We calculated the band gap and formation energy of 8 crystals that contain scandium with PBEsol, using VASP 6.6.1. The results are collected in the table. PBEsol usually gives band gaps smaller than those measured. It was not shown by these calculations that all the crystals can be made. Some of them are only on paper.

| crystal | band gap (eV) | formation energy (eV/atom) |
|---|---|---|
| ScZn2Au (Heusler) | 0.000 | -0.49 |
| MgSc4P4O (P-43m) | 0.000 | -1.23 |
| CaSc2NbO6 (R32) | 0.000 | -3.01 |
| Y3ScO6 (Cmc2_1) | 3.766 | -3.64 |
| LaSc2InO6 (R32) | 2.189 | -3.04 |
| ScZrVMn (Pmmm) | 0.000 | 0.20 |
| MgSc2AlAg4 (P4/mmm) | 0.000 | -0.33 |
| SrSc2TiO6 (Imm2) | 2.760 | -3.31 |

- The formation energy and the band gap mostly moved in opposite directions: where the formation energy was higher, the band gap was usually smaller.
- The highest formation energy in the table was found for ScZrVMn, at 0.20 eV/atom. The lowest formation energy was that of Y3ScO6, at -3.64 eV/atom.
- For the 5 crystals that contain oxygen, the mean formation energy came to -2.85 eV/atom, compared with -0.21 eV/atom for the others.